Computed maximum shift of a host atom and density of states near the Fermi level for aluminium interstitials

Table 1 lists the maximum shift of a host atom and density of states near the Fermi level of 7 aluminium interstitials, calculated at the r2SCAN level with the unnamed code.

| crystal | crystal structure | defect | max. shift of a host atom (Å) | DOS within 0.4 eV of the Fermi level (states/eV per atom) |
|---|---|---|---|---|
| Sr4AlMoO8 | Cmmm | Al interstitial, cell of 29 atoms | 0.5 | 0.09 |
| AlCd2AgTe4 | Pmm2 | Al interstitial, cell of 33 atoms | 0.7 | 0.11 |
| AlAs | NiAs type | Al interstitial, cell of 73 atoms | 0.4 | 0.11 |
| MgAl2Cu | Cmcm | Al interstitial, cell of 33 atoms | 2.6 | 0.24 |
| LaYAl6 | P-6m2 | Al interstitial, cell of 49 atoms | 0.4 | 0.28 |
| Mg2AlIn | P2/m | Al interstitial, cell of 33 atoms | 0.8 | 0.36 |
| Al4CoIr2 | R-3m | Al interstitial, cell of 29 atoms | 0.2 | 0.42 |

No clear relation between maximum shift of a host atom and density of states near the Fermi level is apparent in this table. The density of states near the Fermi level ranges from 0.09 states/eV per atom for the Al interstitial in Sr4AlMoO8 to 0.42 states/eV per atom for the Al interstitial in Al4CoIr2.